### Calculated density of states near the Fermi level and degree of spin polarisation near the Fermi level for crystals that contain platinum

This table holds calculated values of the density of states near the Fermi level and degree of spin polarisation near the Fermi level for 6 crystals that contain platinum. The calculations were done in SIESTA 5.4.2 at the vdW-DF-cx level. The mean atomic mass follows from the formula and does not depend on the calculations.

```
crystal      structure  DOS within 0.2 eV of the Fermi level (states/eV per atom)  mean atomic mass (u)  degree of spin polarisation (%)
CoPt3       Cu3Au type                                                      1.440                   161                             41.1
Fe3Pt       Cu3Au type                                                      1.149                    91                             39.5
Co6NiPt         P4/mmm                                                      1.133                    76                             68.7
VPtSe4            P2/m                                                      0.531                    94                             65.4
VPtTe2S2          P2/m                                                      0.476                    94                             41.9
MnPtSb    half-Heusler                                                      0.286                   124                             71.2
```

Crystals with a higher degree of spin polarisation near the Fermi level mostly have a lower density of states near the Fermi level, although this is a tendency rather than a strict rule. Not every pair follows this. Although Co6NiPt has a higher degree of spin polarisation near the Fermi level than VPtTe2S2 (68.7 % against 41.9 %), its density of states near the Fermi level is higher (1.133 states/eV per atom against 0.476 states/eV per atom).